Listed are 14 crystals that contain oxygen and their band gaps. The calculations used PBE and were carried out in PySCF 2.15.1. The structures were relaxed with a different method, r2SCAN, before these calculations. The mean atomic mass comes from the formula alone, not from the calculations. Band gaps calculated with PBE are usually smaller than measured ones.

```
crystal	structure	band gap (eV)	mean atomic mass (u)
CaTiAl2O6	R32	2.19	23.79
Ag2O3	Pn-3m	0.00	52.75
SrSn2PbO6	Fm-3m	1.17	62.82
Li2O3	Pn-3m	0.00	12.38
KLaTi2O6	Fm-3m	1.70	36.97
WGeO4	P2_13	3.67	53.41
SiGeN2O	Cc	3.95	28.95
ScNbO4	P-4m2	1.83	33.64
CaO	rock salt	3.95	28.04
KScTi2O6	Fm-3m	1.11	27.58
CaHfAl2O6	R32	3.99	36.85
LuNbO4	P-4m2	1.38	55.31
SiO2	P6_422	6.43	20.03
CaZrAl2O6	R32	3.70	28.13
```

The band gap does not follow the mean atomic mass in any consistent way here. Down the group, the band gap rises at each step: CaTiAl2O6 2.19 eV, CaZrAl2O6 3.70 eV, CaHfAl2O6 3.99 eV.